We calculated the formation energy, effective hole mass and minimum direct gap of 10 crystals that contain indium with r2SCAN in GPAW 26.7.0. The table collects the results.

\begin{tabular}{lrrrr}
\hline
crystal & structure & formation energy (eV/atom) & hole mass (mₑ) & minimum direct gap (eV) \\
\hline
Ga5InAs6 & P3m1 & -0.4295 & 0.13 & 0.47 \\
Ga2InP3 & P3m1 & -0.4351 & 0.23 & 1.38 \\
Al5In2As6P & Cm & -0.5676 & 0.27 & 1.71 \\
GaInCdTe4 & P222 & -0.4814 & 0.27 & 1.01 \\
Sc3Al2InN6 & Cm & -1.4358 & 0.45 & 2.69 \\
LiInS2 & I-42d & -1.1500 & 0.70 & 2.70 \\
Cs3RbLi2In2I12 & R3m & -1.4057 & 0.96 & 1.45 \\
InCu7O4 & C2/m & -0.4635 & 1.48 & 0.69 \\
YInCd2O5 & P6\_3/mmc & -2.0901 & 1.72 & 1.43 \\
Al3InO6 & Pm & -2.6435 & 2.88 & 2.68 \\
\hline
\end{tabular}

The crystals with a larger effective hole mass mostly have a lower formation energy. One exception is InCu7O4, whose effective hole mass (1.48 mₑ) is larger than that of Sc3Al2InN6 (0.45 mₑ) while its formation energy (−0.4635 eV/atom) is higher than that of Sc3Al2InN6 (−1.4358 eV/atom). For the 3 crystals that contain oxygen, the mean effective hole mass is 2.03 mₑ, compared with 0.43 mₑ for the rest. The effective hole mass ranges from 0.13 mₑ for Ga5InAs6 to 2.88 mₑ for Al3InO6.